### Calculated density of states near the Fermi level and surface energy for a set of films that contain nitrogen

The table below collects the density of states near the Fermi level and surface energy of 9 films that contain nitrogen, all of which were calculated at the PBEsol level with VASP.

| crystal | crystal structure | film | DOS within 0.2 eV of the Fermi level (states/eV per atom) | surface energy (J/m²) |
|---|---|---|---|---|
| B3PN2(11-20) | P3m1 | 4.1 Å | 0.1 | 1.23 |
| Zr3Hf2C2N3(010) | Immm | 4.6 Å | 0.3 | 1.85 |
| Zr3C2N(10-10) | P-31m | 9.7 Å | 0.4 | 2.92 |
| Zr2TiN3(001) | Immm | 18.9 Å | 0.5 | 2.86 |
| TaNbCN(11-20) | R3m | 6.3 Å | 0.6 | 3.02 |
| Ta2CN(100) | Imm2 | 7.4 Å | 0.6 | 3.14 |
| HfN(110) | rock salt | 7.9 Å | 0.6 | 3.09 |
| Nb4CN2(100) | I-4m2 | 4.4 Å | 0.6 | 1.86 |
| Ta2NbN3(010) | Imm2 | 4.5 Å | 0.7 | 3.50 |

In most of these crystals a higher surface energy is matched by a higher density of states near the Fermi level, although this holds as a tendency rather than a rule. One pair that goes against it is Zr3C2N(10-10) and Nb4CN2(100). Although Zr3C2N(10-10) has the higher surface energy, 2.92 J/m² compared with 1.86 J/m², its density of states near the Fermi level of 0.4 states/eV per atom is lower than the 0.6 states/eV per atom of Nb4CN2(100).